We report the calculated band gap and effective hole mass of 6 crystals that contain oxygen. All values come from RPBE runs in Quantum ESPRESSO 7.5. Before the calculations, each crystal structure was relaxed with PBEsol.

| crystal | band gap (eV) | hole mass (mₑ) |
|---|---|---|
| Zr2HfO6 (P-3m1) | 3.55 | 0.725 |
| K3Mo2IO7 (P6_3/mmc) | 2.86 | 5.997 |
| TiHgB2O6 (R-3) | 2.20 | 0.981 |
| ZrTiGe2O6 (I4mm) | 1.68 | 0.668 |
| PbTiO3 (cubic perovskite) | 1.65 | 0.441 |
| TaAsO4 (Cmmm) | 0.88 | 1.986 |

Across these crystals, the band gap does not follow the effective hole mass in any evident way. Zr2HfO6 has the largest band gap in the table at 3.55 eV, while TaAsO4 has the smallest at 0.88 eV.